Listed here are 16 gallium vacancies with their maximum shift of a host atom, defect formation energy and outward shift of the neighbours, all calculated at the PET-OMat-S level using UPET 0.3.1.

| crystal | crystal structure | defect | max. shift of a host atom (Å) | defect formation energy (eV) | mean outward shift of neighbours (Å) |
|---|---|---|---|---|---|
| AlGa6InN8 | P-42m | Ga vacancy (site 2 of 3), cell of 31 atoms | 0.3 | 6.9 | 0.28 |
| ScGa3O6 | R3 | Ga vacancy (site 3 of 3), cell of 39 atoms | 0.2 | 9.0 | 0.19 |
| Ga3AlN4 | P3m1 | Ga vacancy (site 2 of 3), cell of 31 atoms | 0.2 | 6.9 | 0.18 |
| GaInSb2 | Cm | Ga vacancy, cell of 35 atoms | 0.3 | 0.4 | 0.03 |
| AlGa4Sb5 | R3m | Ga vacancy (site 3 of 4), cell of 29 atoms | 0.4 | 2.0 | -0.26 |
| Ga3In3SbAs5 | P3m1 | Ga vacancy (site 2 of 3), cell of 35 atoms | 2.2 | 0.9 | -0.53 |
| MgAlGaO4 | Imma | Ga vacancy, cell of 27 atoms | 0.2 | 8.6 | 0.17 |
| GaGeTe | – | Ga vacancy, sheet, cell of 23 atoms | 1.4 | 1.9 | -0.21 |
| Al2GaAs3 | P3m1 | Ga vacancy (site 1 of 2), cell of 35 atoms | 0.2 | 3.2 | -0.18 |
| Ga3SbAs2 | P3m1 | Ga vacancy (site 1 of 6), cell of 47 atoms | 0.3 | 2.7 | -0.17 |
| Ga5InAs4P2 | P3m1 | Ga vacancy (site 3 of 5), cell of 35 atoms | 2.2 | 1.4 | -0.59 |
| Ga13C2 | R-3m | Ga vacancy (next to 6 Ga), cell of 29 atoms | 0.5 | 1.5 | -0.21 |
| AlGa5Sb3P3 | P3m1 | Ga vacancy (site 4 of 5), cell of 35 atoms | 0.1 | 3.2 | 0.07 |
| AlGaNi2 | Heusler | Ga vacancy, cell of 31 atoms | 0.0 | 1.8 | -0.01 |
| Ga2CS | R3m | Ga vacancy (4-fold site), cell of 27 atoms | 0.4 | 3.0 | 0.38 |
| GaSe | – | Ga vacancy (site 1 of 3), sheet, cell of 35 atoms | 0.7 | 1.7 | -0.36 |

In most cases a crystal with a larger outward shift of the neighbours also has a higher defect formation energy. Not every pair fits. The Ga vacancy in GaInSb2 has an outward shift of the neighbours of 0.03 Å and the Ga vacancy in AlGa4Sb5 one of -0.26 Å, yet the defect formation energy of the Ga vacancy in GaInSb2 (0.4 eV) is lower than that of the Ga vacancy in AlGa4Sb5 (2.0 eV). Likewise, the Ga vacancy in Ga2CS has a larger outward shift of the neighbours than the Ga vacancy in MgAlGaO4 (0.38 Å and 0.17 Å respectively), although the defect formation energy of the Ga vacancy in Ga2CS, 3.0 eV, is lower than that of the Ga vacancy in MgAlGaO4, 8.6 eV. The Ga vacancy in Ga2CS has the largest outward shift of the neighbours in the table (0.38 Å), and the Ga vacancy in Ga5InAs4P2 the smallest outward shift of the neighbours (-0.59 Å).

Each defect is neutral, and its energy assumes atoms are exchanged with the pure elements.